## Crystals of two elements compared by densities of states near the Fermi level

For 12 crystals of two elements, the table gives densities of states near the Fermi level. The values come from PBE calculations that I run in Quantum ESPRESSO 7.5. The geometries are those relaxed with PBEsol, a separate step with another method. The mean atomic mass is taken from the formula, not from the calculations.

| crystal | structure | DOS within 0.2 eV of the Fermi level (states/eV per atom) | mean atomic mass (u) |
|---|---|---|---|
| RhRu5 | P-6m2 | 0.9 | 101 |
| NiSb2 | Pnnm | 0.4 | 101 |
| MgAl | R-3m | 0.4 | 26 |
| NbP | rock salt | 0.7 | 62 |
| MoP2 | Cmc2_1 | 0.2 | 53 |
| IrO2 | rutile | 0.5 | 75 |
| W3Mo2 | C2/m | 0.5 | 149 |
| FeB | Pnma | 0.8 | 33 |
| Ru2O3 | R-3c | 0.6 | 50 |
| LaAl3 | P6_3/mmc | 0.3 | 55 |
| Cu3Rh | Cmme | 0.7 | 73 |
| TiB | Pnma | 0.5 | 29 |

RhRu5 has the highest density of states near the Fermi level in the table, 0.9 states/eV per atom, and MoP2 the lowest, 0.2 states/eV per atom. The mean atomic mass tells you little about the density of states near the Fermi level here. The two show no clear link in this table.